The density of states near the Fermi level and formation energy of crystals of space group P4/mmm

Set out below are the density of states near the Fermi level and formation energy of 12 crystals of space group P4/mmm. Every value was calculated with VASP 6.6.1, using PBEsol.

| crystal | DOS within 0.2 eV of the Fermi level (states/eV per atom) | formation energy (eV/atom) |
|---|---|---|
| TiZn2Ge | 0.334 | −0.3368 |
| Al5Co4Pt | 0.352 | −0.6879 |
| Mn4Al5Ni | 0.505 | −0.3328 |
| Fe5Pd4Pt | 0.644 | −0.0656 |
| Ca2HfNbO6 | 0.226 | −3.0846 |
| Ta3In | 0.555 | 0.0283 |
| Al3RhIr2 | 0.232 | −0.9969 |
| Co2Cu2N | 1.204 | 0.3271 |
| MgAuPd6 | 1.041 | −0.2601 |
| ZrHfTi2N4 | 0.397 | −1.9088 |
| LaMnGa2 | 0.825 | −0.2468 |
| CaMoSO2 | 0.472 | −1.9147 |

The extremes of density of states near the Fermi level are found in Co2Cu2N (1.204 states/eV per atom) and Ca2HfNbO6 (0.226 states/eV per atom). The density of states near the Fermi level and the formation energy broadly rise together: where the one is higher, the other is usually higher as well.

Compare MgAuPd6 with Ta3In: the density of states near the Fermi level is higher for MgAuPd6 (1.041 states/eV per atom, against 0.555 states/eV per atom), whereas the formation energy is lower (−0.2601 eV/atom, against 0.0283 eV/atom). Likewise, CaMoSO2 has a higher density of states near the Fermi level than TiZn2Ge (0.472 states/eV per atom and 0.334 states/eV per atom respectively), but the formation energy of CaMoSO2, at −1.9147 eV/atom, is lower than that of TiZn2Ge, at −0.3368 eV/atom. Averaged over the 3 crystals that contain aluminium, the density of states near the Fermi level is 0.363 states/eV per atom, compared with 0.633 states/eV per atom for the others.